Calculations with PBE in the unnamed code supply the longitudinal speed of sound and bulk modulus of 8 crystals that contain oxygen, and these values make up the table below.

```
crystal              longitudinal speed of sound (km/s)  bulk modulus (GPa)
MgSiO3 (R-3)                                      9.674              188.26
TcO3 (ReO3 type)                                  9.011              214.32
Ti3SnO8 (C222)                                    7.348              171.41
ReMoO6 (P4/nmm)                                   7.150              169.18
GaHO2 (Pmn2_1)                                    6.795              126.15
La4Zr3HfO14 (R-3m)                                6.494              157.83
Hf2TiSnO8 (P2)                                    5.941              170.85
NaLi3H8Cl4O4 (C2/m)                               4.817               23.58
```

The longitudinal speed of sound ranges from 4.817 km/s for NaLi3H8Cl4O4 to 9.674 km/s for MgSiO3. A higher bulk modulus is generally accompanied by a higher longitudinal speed of sound in this table. One exception is Hf2TiSnO8. Its bulk modulus of 170.85 GPa exceeds the 126.15 GPa of GaHO2, while its longitudinal speed of sound, at 5.941 km/s, is lower than that of GaHO2, at 6.795 km/s.